## A table of net spin moment per atom and degree of spin polarisation near the Fermi level for crystals that contain germanium

We calculated the net spin moment per atom and degree of spin polarisation near the Fermi level of 9 crystals that contain germanium with r2SCAN, using VASP, and collected the results in the table below. Relaxation of the structures was done separately, with PBEsol.

```
crystal             net moment per atom (μB)  degree of spin polarisation (%)
Fe6CoGe (P4/mmm)                       2.130                               42
Mn2CoNiGe2 (P-6m2)                     1.278                               30
MnRh2Ge (Heusler)                      1.255                               69
FeRhGe (P-62m)                         0.996                               67
CrGe (P2_13)                           0.852                               14
V6NiGe (Pm-3)                          0.385                               25
LaCoAuGe2 (I-4m2)                      0.340                                2
Nb3Co3Si2Ge (P-6)                      0.229                               18
CoNi3GePb (P3m1)                       0.174                               15
```

The net spin moment per atom mostly goes up with the degree of spin polarisation near the Fermi level. MnRh2Ge and Fe6CoGe go against this. MnRh2Ge has the higher degree of spin polarisation near the Fermi level (69 % against 42 %), yet its net spin moment per atom is smaller (1.255 μB against 2.130 μB). Of all entries, Fe6CoGe has the largest net spin moment per atom (2.130 μB) and CoNi3GePb the smallest net spin moment per atom (0.174 μB).